Values of distance to the site's neighbours, maximum gap near the Fermi level, maximum atomic spin moment and change in volume per atom for 7 chlorine-doped crystals are given below. They were computed with the unnamed plane-wave code using r2SCAN+rVV10.

```
crystal,crystal structure,defect,mean distance to neighbours (Å),max. gap near the Fermi level (eV),max. spin moment of an atom (μB),change in volume (%)
LuScAl2O6,P-3m1,"Cl-doped, cell of 30 atoms",2.184,4.24,0.156,4.35
Li3AsO4,Pmn2_1,"Cl-doped, cell of 32 atoms",2.316,2.67,0.146,5.82
CaCO3,R-3c,"Cl-doped, cell of 40 atoms",2.398,2.51,0.213,4.11
Ni2SiO4,spinel,"Cl-doped, cell of 28 atoms",2.110,1.86,1.659,4.99
CrO3,Ama2,"Cl-doped, cell of 32 atoms",2.230,1.72,0.334,4.00
Cu2SiS3,Cmc2_1,"Cl-doped, cell of 36 atoms",2.551,0.56,0.204,1.49
GeNi2O4,spinel,"Cl-doped, cell of 56 atoms",2.278,0.35,1.678,2.09
```

A larger maximum atomic spin moment mostly goes with a smaller maximum gap near the Fermi level. One exception: maximum atomic spin moment is 1.659 μB for Cl-doped Ni2SiO4 and 0.204 μB for Cl-doped Cu2SiS3, while maximum gap near the Fermi level is 1.86 eV for Cl-doped Ni2SiO4 and 0.56 eV for Cl-doped Cu2SiS3, so the maximum gap near the Fermi level of Cl-doped Ni2SiO4 is larger despite its larger maximum atomic spin moment. Among the crystals listed, maximum atomic spin moment is largest for Cl-doped GeNi2O4 and smallest for Cl-doped Li3AsO4, with 1.678 μB and 0.146 μB respectively.